### Crystals of three elements compared by density, band gap and volume per atom

Using CP2K 2026.2 and optB88-vdW, the density, band gap and volume per atom were calculated for 17 crystals of three elements, as listed in the table below. Keep in mind that the mean atomic mass comes straight from the formula, not from the calculations.

```
crystal   structure  density (g/cm³)  band gap (eV)  volume per atom (Å³)  mean atomic mass (u)
KLi3F4        Pm-3m            2.258          6.017                  12.5                  17.0
AlB7As8        Pmm2            3.673          0.585                  19.8                  43.9
Al2SbAs       P-4m2            3.881          0.814                  26.8                  62.7
SrMg2Sb2      P-3m1            4.059          1.188                  31.1                  76.0
Zn4SeS3          Cm            4.279          1.555                  21.2                  54.6
ScGaN2         P3m1            4.487          1.989                  13.2                  35.7
SiPbP2         P3m1            4.537          0.294                  27.2                  74.3
ZrHfS4         P2/m            4.899          0.848                  22.5                  66.3
Sr2TiO4      I4/mmm            4.909          1.952                  13.9                  41.0
GaBN2          P3m1            5.078          3.117                   8.9                  27.1
RbLaO2         R-3m            5.337          3.369                  19.9                  64.1
ZnGeO2         C2/m            5.670          0.831                  12.4                  42.5
YGaN2          R-3m            6.305          1.601                  12.3                  46.7
ZrWSe4         P2/m            6.997          0.000                  23.4                  98.5
NiCuRu         Imm2            9.931          0.000                  12.4                  74.4
TaMoC2       P4/mmm           11.474          0.000                  10.9                  75.2
HfTa3C4        Pmmm           14.030          0.000                  11.4                  96.2
```

A larger band gap tends to come with a lower mean atomic mass in this table. RbLaO2 and ZnGeO2 go against this: RbLaO2 has a band gap of 3.369 eV and ZnGeO2 one of 0.831 eV, but the mean atomic mass is 64.1 u for RbLaO2 and 42.5 u for ZnGeO2, so that of RbLaO2 is higher.